Films that contain nitrogen and their calculated surface energy and density of states near the Fermi level

Listed in this table are 10 films that contain nitrogen, together with their surface energy and density of states near the Fermi level. All values were calculated with PBE using FLEUR MaX-R8.1.

```
crystal        crystal structure    film  surface energy (J/m²)  DOS within 0.2 eV of the Fermi level (states/eV per atom)
ZrInCN(110)               P4/mmm   9.3 Å                   0.77                                                      0.213
Hf2TiCN2(001)             I4/mmm  13.7 Å                   0.96                                                      0.292
ZrTiN2(110)               P4/mmm  11.1 Å                   1.20                                                      0.423
ZrHfN2(110)               P4/mmm  11.4 Å                   1.38                                                      0.324
Ti2CN(110)                P4/mmm  10.7 Å                   1.41                                                      0.319
Hf3CN2(010)                 Immm   9.1 Å                   1.50                                                      0.221
WN(11-20)                WC type   8.6 Å                   1.66                                                      0.535
VMoN2(10-10)               P-3m1   4.9 Å                   1.97                                                      0.559
NbN(10-10)             NiAs type  10.3 Å                   2.21                                                      0.499
TiN(110)               rock salt  10.5 Å                   2.65                                                      0.476
```

Of the crystals in the table, TiN(110) has the highest surface energy, at 2.65 J/m², and ZrInCN(110) the lowest, at 0.77 J/m². As a rule, the density of states near the Fermi level and the surface energy rise together in this table, although individual crystals may depart from this. The tendency does not hold for ZrTiN2(110) and Hf3CN2(010). With a density of states near the Fermi level of 0.423 states/eV per atom, ZrTiN2(110) lies above Hf3CN2(010) at 0.221 states/eV per atom, yet the surface energy of ZrTiN2(110) is lower, with 1.20 J/m² against 1.50 J/m².